Below are 6 crystals of space group P2/m. The degree of spin polarisation near the Fermi level, net spin moment per atom and density of states near the Fermi level shown for them are LDA results from SIESTA. One point on the geometry. The structures come from an earlier relaxation with PBEsol. One column is different. The mean atomic mass comes from the formula, not from the calculations.

<table>
<tr><th>crystal</th><th>degree of spin polarisation (%)</th><th>net moment per atom (μB)</th><th>DOS within 0.2 eV of the Fermi level (states/eV per atom)</th><th>mean atomic mass (u)</th></tr>
<tr><td>CoRh</td><td>2</td><td>0.8</td><td>1.62</td><td>81</td></tr>
<tr><td>Fe3CoNiPt3</td><td>44</td><td>1.5</td><td>0.81</td><td>109</td></tr>
<tr><td>MnFePd3Pt3</td><td>3</td><td>1.1</td><td>0.79</td><td>127</td></tr>
<tr><td>MnFeNi3Pd3</td><td>43</td><td>1.2</td><td>0.72</td><td>76</td></tr>
<tr><td>Mn3Ni2Pd</td><td>52</td><td>2.2</td><td>0.68</td><td>65</td></tr>
<tr><td>MnCoAs4</td><td>54</td><td>0.1</td><td>0.50</td><td>69</td></tr>
</table>

The degree of spin polarisation near the Fermi level and the density of states near the Fermi level tend to go opposite ways. A higher degree of spin polarisation near the Fermi level usually comes with a lower density of states near the Fermi level. There can be exceptions. Not every pair follows this. For Fe3CoNiPt3, the degree of spin polarisation near the Fermi level is 44 %, above the 3 % of MnFePd3Pt3. But the density of states near the Fermi level of Fe3CoNiPt3 is 0.81 states/eV per atom, which is higher than the 0.79 states/eV per atom of MnFePd3Pt3. In the table, MnCoAs4 has the highest degree of spin polarisation near the Fermi level. That value is 54 %. At the other end sits CoRh, with 2 %. One caveat: these calculations say nothing about whether each crystal can be made. Some are only known on paper.